## Data set: effective electron mass, formation energy and band gap of crystals of two elements

Here we report the effective electron mass, formation energy and band gap for 6 crystals of two elements, all calculated with PBE+D3 using CP2K.

\begin{tabular}{lrrrr}
\hline
crystal & structure & electron mass (mₑ) & formation energy (eV/atom) & band gap (eV) \\
\hline
SrO & rock salt & 0.5 & -2.8050 & 3.27 \\
Ba2O3 & I4\_1md & 1.4 & -2.1302 & 2.86 \\
GaSe & P-6m2 & 0.1 & -0.6304 & 0.67 \\
GaN & wurtzite & 0.2 & -0.5720 & 1.71 \\
SO3 & R-3c & 0.6 & -0.3088 & 1.56 \\
TeSe5 & C2 & 0.1 & -0.0286 & 0.43 \\
\hline
\end{tabular}

As a rule, though not without exceptions, the effective electron mass is larger where the band gap is larger. Compare SrO with Ba2O3: SrO has a larger band gap (3.27 eV against 2.86 eV), and still its effective electron mass is smaller (0.5 mₑ against 1.4 mₑ). Averaged over the 3 crystals that contain oxygen, the effective electron mass comes to 0.8 mₑ. The other crystals give a mean of 0.1 mₑ.